### A survey of elastic constant C11 and shear modulus in crystals that contain scandium

For 12 crystals that contain scandium, we collect here the elastic constant C11 and shear modulus as calculated with PBEsol using the unnamed code.

```
crystal            C11 (GPa)  shear modulus (GPa)
Sc3NbN4 (Pm-3m)        526.4                184.3
ScTiN2 (P4/mmm)        497.4                191.1
Sc4AlN5 (R-3m)         440.6                158.9
ScGaO3 (R3)            339.9                 79.7
Y2ScAlO6 (R3)          308.5                 74.3
ScGa5N6 (R3)           299.9                 83.3
ScHfTaO6 (P4_2nm)      268.7                 99.8
Ca2ScBiO6 (R-3)        254.3                 67.6
LaSc2RuO6 (R3)         227.8                 42.2
LaScP (I4/mmm)         113.5                 29.9
Y2Sc2Si3 (P-6m2)       108.4                 23.3
Mg2Sc6N (Fm-3m)         96.7                 41.7
```

The elastic constant C11 and the shear modulus tend to rise together, with a higher elastic constant C11 generally accompanied by a higher shear modulus. Still, there are departures from the trend, such as ScGaO3 and ScHfTaO6. Here ScGaO3 has the higher elastic constant C11, at 339.9 GPa against 268.7 GPa, while its shear modulus is lower, at 79.7 GPa against 99.8 GPa.